### Results for crystals that contain carbon: transverse speed of sound, density, volume per atom and shear modulus

This table holds calculated transverse speed of sound, density, volume per atom and shear modulus for 16 crystals that contain carbon. The method was MACE-MPA-0, run in MACE.

```
crystal	structure	transverse speed of sound (km/s)	density (g/cm³)	volume per atom (Å³)	shear modulus (GPa)
Si22SnC	P1	4.14	2.582	20.06	44.16
Ge4Sn3C3	Cm	2.31	6.094	18.60	32.44
Si5C	C2/m	4.27	2.500	16.88	45.65
Zr3HfSi2C2	Pm	3.32	7.586	14.57	83.60
Zr6C5	C2/m	4.70	6.379	14.37	141.02
ZrVSiC	P4/mmm	3.44	5.433	13.93	64.35
CdCN2	R-3m	2.25	4.602	13.75	23.21
VGaC2	P6_3mc	3.52	4.974	12.08	61.48
ScNbC2	P4/mmm	5.27	5.632	11.93	156.22
TiW3Si2C6	P31m	2.05	8.442	11.93	35.51
HfNbCN	P4/mmm	3.93	10.720	11.52	165.95
TaSi3C4	P-43m	3.77	5.686	11.44	80.61
TiV2C2	R-3m	4.87	5.414	10.66	128.30
TaNbV2C4	P4/mmm	4.62	8.584	10.25	182.87
HfTi4RuC2N4	C2	4.32	7.642	9.98	142.52
VMnC2	P-6m2	3.94	6.223	8.67	96.42
```

The shear modulus tends to follow the transverse speed of sound. It is mostly higher where the transverse speed of sound is higher. Check Si22SnC and Zr3HfSi2C2 for yourself. Si22SnC has the higher transverse speed of sound (4.14 km/s, against 3.32 km/s for Zr3HfSi2C2), yet its shear modulus (44.16 GPa) is lower than that of Zr3HfSi2C2 (83.60 GPa).